Results for crystals of space group P4_2/nmc: minimum optical phonon frequency, mean nearest-neighbour distance and maximum zone-centre phonon frequency without LO shift

We calculated minimum optical phonon frequency, mean nearest-neighbour distance and maximum zone-centre phonon frequency without LO shift for 6 crystals of space group P4_2/nmc. The runs used SevenNet-l3i5 in SevenNet 0.13.0. Results are in the table. Mean atomic mass comes from the chemical formula, not from the calculations.

| crystal | min. optical phonon at Γ (cm⁻¹) | mean nearest-neighbour distance (Å) | mean atomic mass (u) | max. phonon at Γ, no LO shift (cm⁻¹) |
|---|---|---|---|---|
| TiO2 | 97 | 1.893 | 26.62 | 619.78 |
| SnO2 | -44 | 2.053 | 50.24 | 675.60 |
| HfO2 | 33 | 2.063 | 70.16 | 670.73 |
| ZrS2 | 55 | 2.581 | 51.78 | 357.66 |
| ZrSe2 | 50 | 2.717 | 83.06 | 217.55 |
| GaInBi2 | 21 | 3.072 | 150.63 | 114.37 |

Crystals with a larger mean nearest-neighbour distance mostly have a higher mean atomic mass as well. ZrS2 and HfO2 go against this. ZrS2 has the larger mean nearest-neighbour distance (2.581 Å against 2.063 Å), yet its mean atomic mass is lower: 51.78 u against 70.16 u. The table lists imaginary frequencies as negative numbers. If one appears, the structure is not stable in this form.